WC calculations in GPAW gave the maximum atomic spin moment and maximum gap near the Fermi level listed here for 9 point defects in crystals that contain nitrogen. All structures had been relaxed with PBEsol first.

| crystal | crystal structure | defect | max. spin moment of an atom (μB) | max. gap near the Fermi level (eV) |
|---|---|---|---|---|
| NaNO2 | Imm2 | Se-doped, cell of 32 atoms | 0.24 | 0.987 |
| Si2GeN4 | Cc | N interstitial, cell of 29 atoms | 0.17 | 1.230 |
| Ge3N4 | P6_3/m | Ge vacancy, cell of 27 atoms | 0.39 | 1.330 |
| Si3Ge3N8 | R3 | C-doped, cell of 28 atoms | 0.23 | 1.670 |
| Al2Ga3InN6 | P3m1 | N vacancy (site 1 of 6), cell of 35 atoms | 0.11 | 1.893 |
| YScGa4N6 | Cm | 25% Zn | 0.11 | 2.320 |
| LiH2N | I-4 | Li vacancy (13-fold site), cell of 31 atoms | 0.16 | 2.664 |
| AlN | wurtzite | N vacancy, −0.5% biaxial strain in the (0001) plane, cell of 35 atoms | 0.09 | 2.711 |
| MgSiN2 | I-42d | 25% Al | 0.08 | 3.296 |

At the extremes of maximum gap near the Fermi level stand MgSiN2 with 25% Al with 3.296 eV and Se-doped NaNO2 with 0.987 eV. Where the maximum gap near the Fermi level is larger, the maximum atomic spin moment tends to be smaller. The trend fails for the Li vacancy in LiH2N against the N vacancy in Al2Ga3InN6. With the larger maximum gap near the Fermi level (2.664 eV against 1.893 eV), the Li vacancy in LiH2N has the larger maximum atomic spin moment (0.16 μB against 0.11 μB). Mean maximum gap near the Fermi level: 1.410 eV for the 3 crystals that contain germanium, 2.312 eV for the rest.